### Computed change in volume per atom, substitution energy and density of states near the Fermi level of point defects in crystals that contain niobium

Calculations with HSE06 in the unnamed plane-wave code supply the change in volume per atom, substitution energy and density of states near the Fermi level of 18 point defects in crystals that contain niobium, and the table collects the results.

```
crystal   crystal structure                      defect  change in volume (%)  substitution energy (eV)  DOS within 0.4 eV of the Fermi level (states/eV per atom)
NbC               rock salt  Bi-doped, cell of 32 atoms                   2.9                     7.818                                                       0.26
Nb4O5              P4_2/nmc  Se-doped, cell of 36 atoms                   3.5                     5.639                                                       0.18
NbO                   Pm-3m   S-doped, cell of 24 atoms                   4.0                     4.162                                                       0.27
NbN                 WC type  Cr-doped, cell of 36 atoms                  -1.4                     3.156                                                       0.07
Nb3Pt                 Pm-3n  Cu-doped, cell of 32 atoms                  -0.4                     2.147                                                       0.79
NbAlRu2             Heusler  Sn-doped, cell of 32 atoms                   1.0                     1.901                                                       0.22
NbAl3                I4/mmm  Cd-doped, cell of 36 atoms                   1.0                     1.372                                                       0.18
NbTe2                  C2/m  Bi-doped, cell of 27 atoms                  -0.4                     1.310                                                       0.34
Nb3Se4               P6_3/m  Te-doped, cell of 42 atoms                   1.4                     1.136                                                       0.29
Nb2GaC             P6_3/mmc  Cd-doped, cell of 32 atoms                   1.2                     1.133                                                       0.32
Ba2Nb5O9             P4/mmm  Ca-doped, cell of 32 atoms                  -1.1                     0.817                                                       0.11
Nb3S4                P6_3/m   V-doped, cell of 28 atoms                  -1.1                     0.407                                                       0.31
Nb3Au2               I4/mmm   V-doped, cell of 25 atoms                  -1.0                     0.249                                                       0.51
Nb                      bcc  Zn-doped, cell of 32 atoms                  -0.6                    -0.003                                                       1.09
NbIr                 P4/mmm   V-doped, cell of 32 atoms                  -0.6                    -0.086                                                       0.64
NbRu3            Cu3Au type  Hf-doped, cell of 32 atoms                   0.6                    -0.091                                                       0.86
Nb3Si                 Pm-3n  As-doped, cell of 32 atoms                   0.2                    -0.254                                                       0.83
NbCr2           cubic Laves  Sb-doped, cell of 24 atoms                   2.7                    -1.409                                                       0.61
```

On the whole, the density of states near the Fermi level and the substitution energy move in opposite directions: where the density of states near the Fermi level is higher, the substitution energy is mostly lower, with some exceptions. Cu-doped Nb3Pt and Ca-doped Ba2Nb5O9 run against this tendency. Cu-doped Nb3Pt has the higher density of states near the Fermi level (0.79 states/eV per atom against 0.11 states/eV per atom), while its substitution energy of 2.147 eV is higher than the 0.817 eV of Ca-doped Ba2Nb5O9.

The defect energies refer to neutral defects, with atoms exchanged with the pure elements.